Calculations with rev-vdW-DF2, performed in CP2K, provide the density of states near the Fermi level and work function of the 6 films with (11-20) faces that contain nitrogen tabulated below. The underlying structures are those obtained from an earlier relaxation with PBEsol.

| crystal | crystal structure | film | DOS within 0.2 eV of the Fermi level (states/eV per atom) | work function (eV) |
|---|---|---|---|---|
| TaNbN(11-20) | P3m1 | 4.6 Å | 0.77 | 3.8 |
| Re3N(11-20) | P-6m2 | 7.0 Å | 0.77 | 5.1 |
| TaN(11-20) | WC type | 7.3 Å | 0.53 | 4.7 |
| HfTaCN(11-20) | R3m | 7.9 Å | 0.43 | 3.9 |
| Ti3AlN4(11-20) | P3m1 | 6.4 Å | 0.40 | 3.6 |
| ZrHfCN(11-20) | R3m | 8.1 Å | 0.27 | 3.5 |

Ordering the crystals by density of states near the Fermi level shows that the work function mostly follows. Those with a higher density of states near the Fermi level usually have a larger work function. Against this tendency, TaNbN(11-20) has a higher density of states near the Fermi level than TaN(11-20) (0.77 states/eV per atom and 0.53 states/eV per atom) but a smaller work function (3.8 eV and 4.7 eV).